Calculated lattice parameter b and lattice parameter c for crystals of space group Pmc2_1 that contain arsenic

The table lists the lattice parameter b and lattice parameter c of 15 crystals of space group Pmc2_1 that contain arsenic, calculated with PET-OMat-S in UPET 0.3.1. The mean atomic mass follows from the chemical formula alone and did not need any calculation.

```
crystal   mean atomic mass (u)   b (Å)  c (Å)
AlNi2As                   54.8  5.6779  5.293
Mn2AsP                    53.9  5.9541  5.313
GaNi2As                   65.5  5.8006  5.315
Ru2AsP                    77.0  6.4262  5.646
Ga2AsN                    57.1  6.3346  5.926
Mo2AsP                    74.4  6.3751  5.936
In2AsN                    79.6  6.9137  6.457
GaAlAs2                   61.6  7.0130  6.658
ZrAsP                     65.7  8.9436  6.683
GaInAsP                   72.6  7.1593  6.767
AlInAs2                   72.9  7.2831  6.899
Al2SbAs                   62.7  7.3124  6.924
GaInAs2                   83.6  7.3136  6.931
Ga2SbAs                   84.0  7.3109  6.947
GaInSbAs                  95.3  7.5931  7.216
```

On the whole, the lattice parameter c is larger where the lattice parameter b is larger. The tendency does not hold for ZrAsP and Ga2SbAs: ZrAsP has the larger lattice parameter b, 8.9436 Å against 7.3109 Å, but a smaller lattice parameter c, 6.683 Å against 6.947 Å. At the top of the range of lattice parameter c is GaInSbAs with 7.216 Å. At the bottom is AlNi2As with 5.293 Å.